# The volume per atom and maximum zone-centre phonon frequency without LO shift of crystals that contain hafnium from calculation

The table below collects the volume per atom and maximum zone-centre phonon frequency without LO shift of 11 crystals that contain hafnium, all of which were calculated at the rev-vdW-DF2 level with CP2K.

| crystal | volume per atom (Å³) | max. phonon at Γ, no LO shift (cm⁻¹) |
|---|---|---|
| HfI4 (P2/c) | 41.2 | 192.7 |
| HfSeS (C2/m) | 23.6 | 304.6 |
| HfTiS4 (P2/m) | 20.1 | 342.2 |
| ZrHfC2 (P4/mmm) | 12.7 | 592.0 |
| HfSnO4 (Cmmm) | 12.6 | 730.3 |
| HfC (rock salt) | 12.4 | 428.3 |
| HfC (zinc blende) | 15.6 | 554.1 |
| ZrHfO4 (P-4m2) | 11.1 | 664.7 |
| HfS3 (P2_1/m) | 20.1 | 496.2 |
| HfPtS4 (P2/m) | 20.1 | 342.1 |
| HfSnSe2S2 (P2/m) | 24.6 | 292.4 |

At one end of the range of maximum zone-centre phonon frequencies without LO shift stands HfSnO4 with 730.3 cm⁻¹, at the other HfI4 with 192.7 cm⁻¹. Taken together, the entries show the maximum zone-centre phonon frequency without LO shift falling as the volume per atom grows in most cases, so that a larger volume per atom mostly goes with a lower maximum zone-centre phonon frequency without LO shift. One departure from the trend concerns ZrHfC2 and HfC (rock salt). Although the volume per atom of ZrHfC2 is larger, at 12.7 Å³ compared with 12.4 Å³, its maximum zone-centre phonon frequency without LO shift is higher, 592.0 cm⁻¹ against 428.3 cm⁻¹. Those 5 crystals in the table that contain sulfur show a mean maximum zone-centre phonon frequency without LO shift of 355.5 cm⁻¹, the rest one of 527.0 cm⁻¹.